Calculated Young's modulus and longitudinal speed of sound of crystals that contain germanium

Using UPET with PET-MAD-S 1.6, we computed Young's modulus and longitudinal speed of sound for 11 crystals that contain germanium. The values follow.

| crystal | structure | Young's modulus (GPa) | longitudinal speed of sound (km/s) |
|---|---|---|---|
| Si4GeC | P3m1 | 155.95 | 7.68 |
| SiGeSnN4 | Pm | 175.64 | 6.87 |
| W3GeO8 | Pmmm | 361.88 | 6.85 |
| WSiGe | Cmmm | 361.92 | 5.96 |
| Ta2Si3Ge | Amm2 | 307.44 | 5.80 |
| TiRuGe | P4/nmm | 194.16 | 5.75 |
| RuSiGe | P4/nmm | 186.05 | 5.66 |
| Si2Ge3Sn | Cmc2_1 | 107.66 | 5.22 |
| Ge7C | Amm2 | 104.25 | 4.95 |
| Ca3GeSe4 | Pm-3m | 82.53 | 4.82 |
| Mg2Ag4GeSnSe8 | C2 | 33.07 | 3.49 |

A higher Young's modulus mostly goes with a higher longitudinal speed of sound. An exception: Ta2Si3Ge has the higher Young's modulus (307.44 GPa against 155.95 GPa for Si4GeC) but a lower longitudinal speed of sound (5.80 km/s against 7.68 km/s). Of all entries, Si4GeC has the highest longitudinal speed of sound, at 7.68 km/s, and Mg2Ag4GeSnSe8 the lowest, at 3.49 km/s. Crystals that contain silicon (6 in all) average 6.20 km/s in longitudinal speed of sound, against 5.17 km/s for the remaining ones.